The table below lists the maximum atomic spin moment and gap between filled and empty levels of 10 point defects in crystals that contain gallium. All values were calculated with r2SCAN+rVV10 in VASP 6.6.1. The crystal structures used here had been relaxed beforehand with PBE.

| crystal | crystal structure | defect | max. spin moment of an atom (μB) | gap between filled and empty levels (eV) |
|---|---|---|---|---|
| GaAlN2 | P3m1 | Ga vacancy, cell of 35 atoms | 0.477 | 0.37 |
| GaInN2 | P3m1 | In vacancy (site 2 of 3), cell of 35 atoms | 0.554 | 0.07 |
| GaS | – | Ga-on-S antisite, sheet, cell of 36 atoms | 0.176 | 0.00 |
| Al5GaN6 | P31m | N vacancy (site 3 of 3), cell of 35 atoms | 0.201 | 0.54 |
| GaAl3N4 | Pmc2_1 | H interstitial, cell of 33 atoms | 0.292 | 0.12 |
| AlGaB4N6 | P3m1 | 6.25% Si | 0.089 | 0.68 |
| Al3GaInN5 | R3m | Pb-doped, cell of 40 atoms | 0.276 | 0.00 |
| ScAl2Ga3N6 | Cm | Ga vacancy (site 3 of 3), cell of 35 atoms | 0.521 | 0.13 |
| Al3GaO6 | R-3 | Al vacancy (site 1 of 2), cell of 39 atoms | 0.296 | 0.04 |
| Al4GaInN6 | Cm | N vacancy (site 5 of 6), cell of 35 atoms | 0.084 | 0.00 |

No clear relation between gap between filled and empty levels and maximum atomic spin moment could be seen in this table. The mean gap between filled and empty levels was 0.02 eV for the 3 crystals that contain indium and 0.27 eV for the remaining ones.